The table lists the elastic constant C13, elastic constant C11, formation energy and density of 11 crystals that contain strontium, as calculated with PBEsol in the unnamed code.

| crystal | C13 (GPa) | C11 (GPa) | formation energy (eV/atom) | density (g/cm³) |
|---|---|---|---|---|
| SrMg2InGe (I4mm) | 25.2 | 75.1 | -0.41 | 4.298 |
| Ba2SrRuSe6 (R-3) | 25.7 | 70.6 | -1.06 | 5.598 |
| Sr2ClF3 (R3m) | 26.5 | 84.7 | -3.56 | 3.784 |
| Sr2NiCuSb2 (P-6m2) | 29.7 | 124.3 | -0.67 | 6.013 |
| SrMg2AlIn (I4mm) | 33.0 | 42.0 | -0.22 | 3.523 |
| SrCd2Ag (P4/mmm) | 40.9 | 55.1 | -0.16 | 7.293 |
| SrVAs2 (I4/mmm) | 47.1 | 114.8 | -0.72 | 5.734 |
| Sr4CaO5 (I4/m) | 50.3 | 185.7 | -2.84 | 4.835 |
| SrZnSn2O6 (R3) | 68.1 | 247.4 | -1.91 | 6.304 |
| BaSrHfTiO6 (P4/nmm) | 89.6 | 314.6 | -3.30 | 6.894 |
| Sr2TiNbO6 (I4/m) | 113.1 | 291.0 | -3.12 | 5.549 |

The elastic constant C11 is mostly higher where the elastic constant C13 is higher. Against this trend, the elastic constant C11 of SrMg2AlIn (42.0 GPa) is lower than that of SrMg2InGe (75.1 GPa), even though the elastic constant C13 of SrMg2AlIn (33.0 GPa) is higher than that of SrMg2InGe (25.2 GPa). The mean elastic constant C11 amounts to 259.7 GPa among the 4 crystals that contain oxygen and to 80.9 GPa among the rest.